We calculated the mean nearest-neighbour distance and density of 10 crystals that contain sulfur with MACE-MPA-0+D3(BJ) as implemented in MACE, and the values are collected in the table. The mean atomic mass was not calculated but followed directly from the formula of each crystal.

| crystal | structure | mean nearest-neighbour distance (Å) | mean atomic mass (u) | density (g/cm³) |
|---|---|---|---|---|
| Mg3Cd3TeS5 | P3m1 | 2.50 | 58.17 | 3.84 |
| MgZn2CdS4 | Pm | 2.37 | 49.46 | 3.82 |
| Ga9In3TeSe2S9 | P31m | 2.44 | 64.42 | 4.37 |
| Cs2CdSeSO6 | R3m | 1.99 | 53.20 | 4.76 |
| Ga2In2TeS3 | R3m | 2.52 | 74.11 | 4.81 |
| BaSO3 | P2_1/m | 1.80 | 43.48 | 4.27 |
| Nb2ZnCdS7 | C2 | 2.31 | 53.46 | 3.70 |
| GaInSeS | P6_3mc | 2.52 | 73.89 | 4.70 |
| AsS2 | C2/m | 2.19 | 46.35 | 3.45 |
| WMoSeS3 | P3m1 | 2.43 | 75.82 | 6.84 |

For Mg3Cd3TeS5 and GaInSeS, the mean nearest-neighbour distance was almost equal, 2.50 Å versus 2.52 Å, while the mean atomic mass was 58.17 u for Mg3Cd3TeS5 and 73.89 u for GaInSeS. When the crystals were compared pairwise, the one with the larger mean nearest-neighbour distance usually also had the higher mean atomic mass. Compared with WMoSeS3, Mg3Cd3TeS5 had a larger mean nearest-neighbour distance (2.50 Å against 2.43 Å) but a lower mean atomic mass (58.17 u against 75.82 u), contrary to the trend.